# Films that contain carbon: calculated density of states near the Fermi level and work function

This table collects the density of states near the Fermi level and work function of 8 films that contain carbon. Each value was calculated in GPAW with PBEsol. Structural relaxation preceded these calculations and was performed with PBE.

```
crystal           crystal structure                     film  DOS within 0.2 eV of the Fermi level (states/eV per atom)  work function (eV)
ZrC(001)                          –  12 Å, Zr at the surface                                                       0.17                4.17
CaAl2C2(110)                   P2/m                   10.0 Å                                                       0.21                3.37
Zr2AlInC2N2(110)                  –   9 Å, Al at the surface                                                       0.23                4.02
Hf2CN(010)                     Pmmn                    4.6 Å                                                       0.32                2.61
ZrHf2C3(110)                      –  10 Å, Zr at the surface                                                       0.33                3.37
Hf2TiCN2(10-10)               P-3m1                   11.0 Å                                                       0.36                3.73
TaNbC(11-20)                   P3m1                    7.8 Å                                                       0.63                3.58
WMoC2(10-10)                  P-3m1                    5.1 Å                                                       0.72                4.71
```

The largest work function in the table belongs to WMoC2(10-10) (4.71 eV), the smallest to Hf2CN(010) (2.61 eV). No clear trend connects the density of states near the Fermi level with the work function among these crystals. Splitting the table by whether the crystals contain hafnium gives a mean work function of 3.24 eV for those 3 and 3.97 eV for the rest.